**Computed ionisation energy, layer spacing and energy above the bulk of selected sheets that contain sulfur**

This entry collects calculated values of the ionisation energy, layer spacing and energy above the bulk for 16 sheets that contain sulfur. All calculations were carried out in the unnamed plane-wave code at the PBE+D3(BJ) level.

```
crystal	form	ionisation energy (eV)	layer spacing (Å)	energy above the bulk (J/m²)
SiS2	3 layers	6.44	6.04	0.26
Ga3SeS2	2 layers	5.72	7.80	0.31
Au2SO4	2 layers	5.74	4.13	0.33
AsPS3	4 layers	5.62	4.72	0.37
Cu2WS4	3 layers	5.68	5.08	0.40
Hf3SeS5	2 layers	6.02	5.86	0.41
Zr3Hf2S10	2 layers	6.35	5.76	0.43
HfSeS	3 layers	5.70	5.94	0.44
Hf2Se3S	3 layers	5.56	6.05	0.45
ZrHf2TiS8	3 layers	6.17	5.71	0.46
MoS2	2 layers	5.43	6.02	0.55
WMoS4	2 layers	5.36	6.04	0.56
WMoSe2S2	5 layers	4.98	6.28	0.59
PtS2	4 layers	5.31	4.71	0.62
Pt3Se4S2	2 layers	5.01	4.96	0.64
LuBiS2O	2 layers	4.89	13.92	0.68
```

Taken as a whole, the data suggest that a higher energy above the bulk is usually accompanied by a lower ionisation energy. One departure from this pattern concerns ZrHf2TiS8 and AsPS3. The energy above the bulk of ZrHf2TiS8 is higher (0.46 J/m² against 0.37 J/m²), while its ionisation energy is higher (6.17 eV against 5.62 eV).